Calculated mean nearest-neighbour distance and surface energy of films with (110) faces that contain selenium

Each row of the table is one of 8 films with (110) faces that contain selenium. The columns give the mean nearest-neighbour distance and surface energy. All entries were obtained with PET-OMAD-S in UPET.

| crystal | crystal structure | film | mean nearest-neighbour distance (Å) | surface energy (J/m²) |
|---|---|---|---|---|
| NaLiAl2Se4(110) | C222_1 | 13.2 Å | 2.419 | 0.29 |
| AlAgSe2(110) | I-42d | 10.4 Å | 2.415 | 0.37 |
| YPbPSe(110) | P4/mmm | 11.8 Å | 2.816 | 0.39 |
| BeSe(110) | zinc blende | 5.4 Å | 2.167 | 0.65 |
| Sb4Te3Se3(110) | P-1 | 14.0 Å | 2.758 | 0.25 |
| LaSe(110) | rock salt | 12.8 Å | 2.974 | 0.70 |
| Li3PSe2S2(110) | Fmm2 | 8.7 Å | 2.232 | 0.30 |
| SnSe(110) | rock salt | 4.2 Å | 2.747 | 0.23 |

The mean nearest-neighbour distance ranges from 2.167 Å for BeSe(110) to 2.974 Å for LaSe(110). In this table, the mean nearest-neighbour distance does not follow the surface energy in any clear way.